Density, volume per atom and formation energy for a set of crystals that contain bismuth

We report the density, volume per atom and formation energy of 19 crystals that contain bismuth. The values were obtained from PBE+D3(BJ) calculations in VASP 6.6.1. The column for mean atomic mass is derived from the formula, not from the calculations.

| crystal | density (g/cm³) | volume per atom (Å³) | formation energy (eV/atom) | mean atomic mass (u) |
|---|---|---|---|---|
| LaBiS2O (P4/nmm) | 6.3 | 22.5 | −1.8854 | 85.60 |
| AgBiCl4 (C2/m) | 4.6 | 27.6 | −0.8654 | 76.44 |
| BiSbSe2Br2 (P2_1/m) | 6.2 | 28.7 | −0.6043 | 108.08 |
| LaBiBr2N2 (Pmm2) | 5.8 | 25.6 | −0.5162 | 89.29 |
| BiSb3Se6 (Cm) | 6.5 | 26.8 | −0.3043 | 104.81 |
| Bi4Sb4Te5Se7 (P2/m) | 7.1 | 29.3 | −0.2738 | 125.69 |
| Bi2TeSe (P3m1) | 8.3 | 31.4 | −0.2593 | 156.13 |
| Bi2Sb2Te3Se3 (Pm) | 7.1 | 29.8 | −0.2445 | 128.12 |
| BiSb3Te2Se2S2 (Cm) | 6.2 | 28.1 | −0.2356 | 105.15 |
| BiSb3Te4SeS (Cm) | 6.7 | 29.7 | −0.2277 | 119.57 |
| Bi3SbTe5Se (Pm) | 7.5 | 32.2 | −0.2164 | 146.57 |
| NbBiAs2Cl2 (P-6m2) | 6.7 | 21.6 | −0.2124 | 87.11 |
| Bi8Se3S (P3m1) | 9.0 | 29.8 | −0.1888 | 161.73 |
| Bi2Se (P-3m1) | 9.1 | 30.3 | −0.1779 | 165.64 |
| Bi5SbTe6 (P3m1) | 8.1 | 33.2 | −0.1754 | 161.02 |
| Bi2As2Te5Se (P2/m) | 7.2 | 29.8 | −0.1047 | 128.48 |
| Bi2Te (P-3m1) | 9.0 | 33.5 | −0.0915 | 181.85 |
| Zn2HgBiP (P4mm) | 7.8 | 24.2 | 0.1328 | 114.26 |
| MoBiBr (P-6m2) | 9.3 | 23.0 | 0.1528 | 128.28 |

- MoBiBr shows the highest formation energy, 0.1528 eV/atom. At the other end, LaBiS2O has the lowest formation energy, −1.8854 eV/atom.
- Crystals with a higher density tend to have a higher formation energy as well.
- A departure from this pattern appears for Bi2TeSe and NbBiAs2Cl2. The density is higher for Bi2TeSe (8.3 g/cm³) than for NbBiAs2Cl2 (6.7 g/cm³), yet the formation energy is lower for Bi2TeSe (−0.2593 eV/atom) than for NbBiAs2Cl2 (−0.2124 eV/atom).
- The same kind of deviation occurs for Bi2Se and Zn2HgBiP. Bi2Se shows the higher density of the two, 9.1 g/cm³ compared with 7.8 g/cm³. Its formation energy is still lower than that of Zn2HgBiP, −0.1779 eV/atom compared with 0.1328 eV/atom.
- The density is almost equal for LaBiS2O (6.3 g/cm³) and BiSbSe2Br2 (6.2 g/cm³), whereas the formation energy is −1.8854 eV/atom and −0.6043 eV/atom, respectively.